# Calculated formation energy, shear modulus, transverse speed of sound and mean nearest-neighbour distance of crystals of space group R-3m

For 10 crystals of space group R-3m, the formation energy, shear modulus, transverse speed of sound and mean nearest-neighbour distance were calculated with PET-OMat-S, using UPET, and are listed below.

```
crystal	formation energy (eV/atom)	shear modulus (GPa)	transverse speed of sound (km/s)	mean nearest-neighbour distance (Å)
ZrTi4N5	-1.758	148.2	5.1	2.150
HfTi2V2N5	-1.461	141.2	4.3	2.117
Mn5Si2	-0.319	106.1	3.9	2.414
Zr5HfN8	-1.627	76.8	3.4	2.136
CrAl3Cd2S8	-0.901	30.4	2.9	2.449
FeMo3	0.160	74.6	2.8	2.674
CoRu3Si8	-0.322	37.3	2.6	2.399
Sr2PdPt3	-0.814	43.9	1.9	2.945
NiPdGe4	-0.182	25.1	1.9	2.513
YHg	-0.390	22.5	1.6	3.169
```

Of all entries, ZrTi4N5 has the highest transverse speed of sound (5.1 km/s) and YHg the lowest transverse speed of sound (1.6 km/s). Crystals with a higher shear modulus tend to have a higher transverse speed of sound. The tendency does not hold for Sr2PdPt3 compared with CrAl3Cd2S8. Although the shear modulus of Sr2PdPt3 is higher, at 43.9 GPa against 30.4 GPa, its transverse speed of sound of 1.9 km/s is lower than the 2.9 km/s of CrAl3Cd2S8. The mean transverse speed of sound is 4.3 km/s among the 3 crystals that contain nitrogen and 2.5 km/s among the others.